## Overview of band gap and formation energy for crystals of space group C222 that contain phosphorus

I've put the band gap and formation energy of 16 crystals of space group C222 that contain phosphorus into the table below. The figures come from PBE calculations run in VASP. The mean atomic mass follows from the formula alone and needs no calculation of this kind.

| crystal | mean atomic mass (u) | band gap (eV) | formation energy (eV/atom) |
|---|---|---|---|
| Al3As2P | 43.6 | 1.340 | -0.530 |
| Al4Ga2As4PN | 49.3 | 0.309 | -0.472 |
| Ga6P5N | 48.9 | 0.755 | -0.342 |
| In2SbP | 95.6 | 0.000 | 0.106 |
| AlGa5P6 | 46.8 | 1.613 | -0.457 |
| Ga2Sb4As4PN | 80.9 | 0.000 | 0.259 |
| In6AsP5 | 76.6 | 0.263 | -0.233 |
| In6P5N | 71.5 | 0.000 | -0.124 |
| Al4Ga2SbAs4P | 58.3 | 0.990 | -0.388 |
| Al6Sb4AsP | 62.9 | 0.853 | -0.253 |
| AlGa2In3As4P2 | 72.7 | 0.271 | -0.303 |
| Ga3In3As4P2 | 76.3 | 0.000 | -0.279 |
| In3SbP2 | 88.0 | 0.000 | -0.156 |
| Ga3Sb2P | 80.6 | 0.000 | -0.195 |
| Al6P5N | 27.6 | 1.144 | -0.653 |
| Ga2In4As4PN | 78.6 | 0.000 | -0.152 |

- The band gap decreases consistently along Al6P5N 1.144 eV, Ga6P5N 0.755 eV, In6P5N 0.000 eV, in which one element is exchanged for the one below it in the same group.
- In most cases a higher mean atomic mass goes with a smaller band gap, although there are exceptions.
- In6AsP5 goes against this: its mean atomic mass is higher than that of In6P5N (76.6 u against 71.5 u), yet its band gap is larger (0.263 eV against 0.000 eV).
- The mean band gap is 0.931 eV for the 7 crystals that contain aluminium and 0.113 eV for all the others.